This table contains band gap, work function and surface energy of 14 films that contain calcium. The values come from PBEsol calculations run in GPAW.

```
crystal,crystal structure,film,band gap (eV),work function (eV),surface energy (J/m²)
Ca2P(10-11),R-3m,14.2 Å,0.000,2.61,0.57
CaSi2(11-20),CdI2 type,15.5 Å,0.000,3.97,0.84
Ca2MgZnPd(100),Imm2,6.5 Å,0.000,3.36,0.86
CaBi2(001),Cmcm,6.8 Å,0.000,3.96,0.71
CaAlSi(11-20),P-6m2,10.5 Å,0.000,4.16,1.12
Ca4SbPO(100),I4mm,6.8 Å,0.000,3.40,0.93
CaNiAgP2(100),I-4m2,6.1 Å,0.000,4.06,1.04
Ca2In(010),Pnma,8.0 Å,0.000,3.26,0.74
Ca2GaSn(010),Amm2,9.1 Å,0.000,3.03,0.88
Ca2AgGe(010),Amm2,7.7 Å,0.000,3.02,0.80
CaCoNiAs2(100),I-4m2,8.0 Å,0.000,4.29,1.12
CaHfZnIr(110),F-43m,4.7 Å,0.000,3.05,0.84
BaCa(110),CsCl type,19.6 Å,0.000,2.48,0.41
CaCd3(111),Cu3Au type,5.3 Å,0.000,3.63,0.63
```

Surface energy and work function tend to move together here. Crystals with a higher surface energy mostly show a larger work function. Compared with CaBi2(001), Ca2GaSn(010) has a higher surface energy (0.88 J/m² against 0.71 J/m²) but a smaller work function (3.03 eV against 3.96 eV), contrary to the tendency.